The transverse speed of sound, elastic constant C33 and minimum optical phonon frequency of 9 crystals that contain selenium were calculated with PBEsol in the unnamed code, and the results are collected in the following table.

\begin{tabular}{lrrrr}
\hline
crystal & structure & transverse speed of sound (km/s) & C33 (GPa) & min. optical phonon at Γ (cm⁻¹) \\
\hline
GaCuSiSe4 & I-4 & 2.275 & 67 & 72.59 \\
Hg5Te2Se3 & R3m & 1.310 & 76 & 15.30 \\
Cu2AgPSe4 & I-42m & 1.912 & 80 & 17.15 \\
Cd5Se4S & R3m & 1.695 & 85 & 24.31 \\
Zn3Cd2SeS4 & I-4m2 & 2.247 & 92 & 34.53 \\
ZnHgSe2 & P6\_3mc & 1.664 & 101 & 21.55 \\
MgCu3Se2S2 & P3m1 & 1.794 & 124 & 37.18 \\
ThSbSe & P4/nmm & 2.082 & 155 & 56.08 \\
Sc5As4Se & I4/m & 3.457 & 218 & 107.19 \\
\hline
\end{tabular}

Broadly speaking, the crystals with a higher transverse speed of sound are also those with a higher minimum optical phonon frequency, though the link is a tendency rather than a rule. A case that runs against it is Cu2AgPSe4, whose transverse speed of sound of 1.912 km/s exceeds the 1.695 km/s of Cd5Se4S, while its minimum optical phonon frequency of 17.15 cm⁻¹ is lower than the value for Cd5Se4S, 24.31 cm⁻¹.